**Computed defect formation energy and density of states near the Fermi level of selected point defects in crystals that contain niobium**

For 7 point defects in crystals that contain niobium, we calculated the defect formation energy and density of states near the Fermi level with PBE+D3(BJ), using GPAW 26.7.0, and collect the results in the following table.

| crystal | crystal structure | defect | defect formation energy (eV) | DOS within 0.4 eV of the Fermi level (states/eV per atom) |
|---|---|---|---|---|
| Ta3NbS8 | Imm2 | Ta vacancy (site 1 of 2), cell of 23 atoms | 5.864 | 0.599 |
| TaNb3Se8 | P3m1 | Se interstitial, cell of 37 atoms | 1.443 | 0.575 |
| TaNbW2Se8 | P-6m2 | Ta interstitial, cell of 37 atoms | 1.194 | 0.397 |
| NbMo3S8 | Pmm2 | S vacancy (site 4 of 4), cell of 23 atoms | 3.468 | 0.338 |
| TaNbMo2S8 | P-6m2 | H interstitial, cell of 37 atoms | -0.507 | 0.283 |
| NbMoSe4 | P-6m2 | Se-on-Nb antisite, cell of 24 atoms | 3.880 | 0.248 |
| NbW2MoS8 | P-6m2 | W vacancy, cell of 35 atoms | 6.037 | 0.242 |

Knowing the defect formation energy of a crystal in this set tells one little about its density of states near the Fermi level. The density of states near the Fermi level ranges from 0.242 states/eV per atom for the W vacancy in NbW2MoS8 to 0.599 states/eV per atom for the Ta vacancy in Ta3NbS8. All defects are treated as neutral. Their energies are given for atoms exchanged with the pure elements.